Crystals that contain tin and their calculated density, mean nearest-neighbour distance and net spin moment per atom

The following table reports the density, mean nearest-neighbour distance and net spin moment per atom of 8 crystals that contain tin. All values were computed at the PBE level with VASP.

| crystal | structure | density (g/cm³) | mean nearest-neighbour distance (Å) | net moment per atom (μB) |
|---|---|---|---|---|
| Mn2CoCuGeSn | P3m1 | 8.169 | 2.533 | 1.150 |
| HfMn2SnO6 | R3 | 6.894 | 2.071 | 0.000 |
| CaCu3Sn4O12 | Im-3 | 6.346 | 2.052 | 0.150 |
| VFe2Sn | Ama2 | 8.050 | 2.518 | 0.956 |
| Sr2MnSnO6 | P-3m1 | 5.059 | 2.081 | 0.300 |
| Cr3SnN | Pm-3m | 7.734 | 2.142 | 0.000 |
| Mn2FeSn | Ama2 | 8.570 | 2.514 | 1.368 |
| Fe4Si3Sn | R3 | 7.075 | 2.345 | 0.513 |

The mean nearest-neighbour distance is largest for Mn2CoCuGeSn (2.533 Å) and smallest for CaCu3Sn4O12 (2.052 Å). The data suggest that the density is generally higher in crystals whose mean nearest-neighbour distance is larger. One departure from the trend involves Mn2CoCuGeSn and Mn2FeSn: Mn2CoCuGeSn has the larger mean nearest-neighbour distance of the two (2.533 Å versus 2.514 Å) but the lower density (8.169 g/cm³ versus 8.570 g/cm³). The mean nearest-neighbour distance of HfMn2SnO6 (2.071 Å) is close to that of Sr2MnSnO6 (2.081 Å), whereas the density is clearly different, 6.894 g/cm³ against 5.059 g/cm³. These results do not imply that all of the crystals can be prepared. Calculations of this kind are silent on that question, and some of the structures are hypothetical.